### Density, volume per atom and formation energy for a set of crystals that contain niobium

This table summarizes calculated values of density, volume per atom and formation energy for 17 crystals that contain niobium. Each value comes from LDA, as implemented in Quantum ESPRESSO 7.5.

```
crystal    structure  density (g/cm³)  volume per atom (Å³)  formation energy (eV/atom)
Ti3NbSi8        Amm2             4.63                  13.8                       -0.64
LiNbCrO4        Imma             5.02                  10.2                       -2.52
NbO2        P4_2/mnm             6.04                  11.4                       -2.91
Li2TaNbO6        R-3             6.22                  10.2                       -2.96
Nb4CS3          P3m1             7.09                  14.1                       -0.92
NbIrRu2O8       Cmm2             8.09                  10.5                       -1.75
Nb3AlCu2      P4/mmm             8.15                  14.7                       -0.07
Nb4CN3            Cm             8.33                  10.6                       -1.27
ZrNb5N6          R32             8.47                  10.4                       -1.66
Ta2NbP3         Ima2             8.81                  17.2                       -0.43
Nb3Mo          Fm-3m             9.42                  16.5                       -0.07
TiTaNbMo3       Cmm2            10.78                  15.7                       -0.10
Ta2NbN3          P-6            12.46                  11.0                       -1.57
NbCu2Ir       P4/mmm            12.82                  13.3                       -0.02
TaNbWMo3        Cmm2            13.13                  15.7                       -0.08
Ta4NbC5         R-3m            13.52                  10.8                       -0.67
TaNbW2Mo2       Amm2            14.62                  15.8                       -0.08
```

The 4 crystals that contain molybdenum have a mean volume per atom of 15.9 Å³, compared with 12.2 Å³ for the rest. In most cases, a crystal with a higher formation energy than another also has a larger volume per atom. Not every pair follows this pattern. Although NbCu2Ir has a higher formation energy than Ta2NbP3, -0.02 eV/atom versus -0.43 eV/atom, its volume per atom of 13.3 Å³ is smaller than that of Ta2NbP3, which is 17.2 Å³.